# Electron affinity, ionisation energy and band gap of films that contain oxygen

This table covers 11 films that contain oxygen. Listed are electron affinity, ionisation energy and band gap, calculated at the HSE06@PBE level with GPAW. Crystal structures were relaxed beforehand with PBEsol.

| crystal | crystal structure | film | electron affinity (eV) | ionisation energy (eV) | band gap (eV) |
|---|---|---|---|---|---|
| LiBiO3(11-20) | R-3c | 10.8 Å | 7.46 | 8.71 | 1.2 |
| ZnCdO2(100) | Pmn2_1 | 6.8 Å | 4.83 | 7.24 | 2.4 |
| ZrGeO4(010) | Cmmm | 10.0 Å | 5.65 | 8.20 | 2.5 |
| MgPbO2(100) | P4/nmm | 4.0 Å | 2.76 | 5.55 | 2.8 |
| AlInO3(11-20) | R3c | 5.2 Å | 4.52 | 7.65 | 3.1 |
| MgSiO3(001) | C2/c | 7.4 Å | 2.40 | 7.27 | 4.9 |
| SiGeO4(010) | P2_1/c | 4.3 Å | 5.03 | 10.04 | 5.0 |
| MgTaNbO6(100) | P-42_1m | 4.7 Å | 4.19 | 9.24 | 5.1 |
| SrHfO3(100) | I4/mcm | 8.6 Å | 1.93 | 7.21 | 5.3 |
| Mg2As2O7(110) | C2/m | 10.2 Å | 3.65 | 9.07 | 5.4 |
| KLaHf2O6(100) | I-42m | 11.4 Å | 1.55 | 7.09 | 5.5 |

Values of band gap range from 1.2 eV for LiBiO3(11-20) to 5.5 eV for KLaHf2O6(100). Crystals with a larger electron affinity mostly have a smaller band gap.

An exception: SiGeO4(010) has an electron affinity of 5.03 eV against 2.76 eV for MgPbO2(100), so the larger value, but a band gap of 5.0 eV against 2.8 eV, which is larger. MgTaNbO6(100) and MgSiO3(001) also break the tendency. MgTaNbO6(100) has the larger electron affinity of the two, 4.19 eV against 2.40 eV, but its band gap of 5.1 eV is larger than the 4.9 eV of MgSiO3(001).